The table lists the ionisation energy and band gap of 10 films with (100) faces. All values were calculated with MS2 in VASP 6.6.1. All geometries had been optimized with PBEsol before this work.

```
crystal        crystal structure                    film  ionisation energy (eV)  band gap (eV)
TeSe(100)                     C2                  22.3 Å                   5.230           0.42
Bi2Se3(100)                 Pnma                  11.7 Å                   5.387           1.14
Si2Ge(100)                  C2/m        17.5 Å, H-capped                   4.870           1.18
Al5As4P(100)               I-4m2                   8.0 Å                   5.721           1.44
K2HgO2(100)               I4/mmm                   7.8 Å                   2.864           1.58
Zr3Se2O4(100)                  –  8 Å, Se at the surface                   6.678           2.12
TaNO(100)                   C2/m                   6.2 Å                   7.478           2.54
HfO2(100)               P4_2/nmc                   5.3 Å                   4.784           2.79
KLiZnS2(100)               I-4m2                   3.9 Å                   4.918           3.03
ZrO2(100)                      –   8 Å, O at the surface                   7.442           3.91
```

The band gap ranges from 0.42 eV for TeSe(100) to 3.91 eV for ZrO2(100). Here, knowing the band gap says little about the ionisation energy. The 5 crystals that contain oxygen have a mean band gap of 2.59 eV. The others have a mean of 1.44 eV.